Here are 8 point defects in crystals that contain selenium, each with its change in volume per atom and distance to the site's neighbours as calculated by PBEsol. The calculations were run in Quantum ESPRESSO.

```
crystal,crystal structure,defect,change in volume (%),mean distance to neighbours (Å)
Mg3Cd3Te5Se,P3m1,"Sb-doped, cell of 36 atoms",1.532,3.019
Cd3Hg3Se4S2,P3m1,"Br-doped, cell of 36 atoms",1.327,2.950
PdSe2,Pa-3,"Br-doped, cell of 24 atoms",0.389,2.741
Zn2Hg2SeS3,P3m1,"Sb-doped, cell of 32 atoms",1.727,2.569
Zn2Cd2TeSe3,P3m1,25% Al,-1.111,2.554
Hg8Se3S5,P3m1,6.67% As,0.326,2.544
Cd6Te2SeS3,P3m1,"Zn-doped, cell of 36 atoms",-1.236,2.435
In2SeS,Pmn2_1,12.5% N,-2.989,2.120
```

There is a general tendency in the table for a larger change in volume per atom to go along with a larger distance to the site's neighbours. Compare Sb-doped Zn2Hg2SeS3 and Br-doped Cd3Hg3Se4S2: the change in volume per atom is larger for Sb-doped Zn2Hg2SeS3 (1.727 %, against 1.327 %), while the distance to the site's neighbours is smaller (2.569 Å, against 2.950 Å). The largest distance to the site's neighbours belongs to Sb-doped Mg3Cd3Te5Se (3.019 Å), while In2SeS with 12.5% N has the smallest (2.120 Å).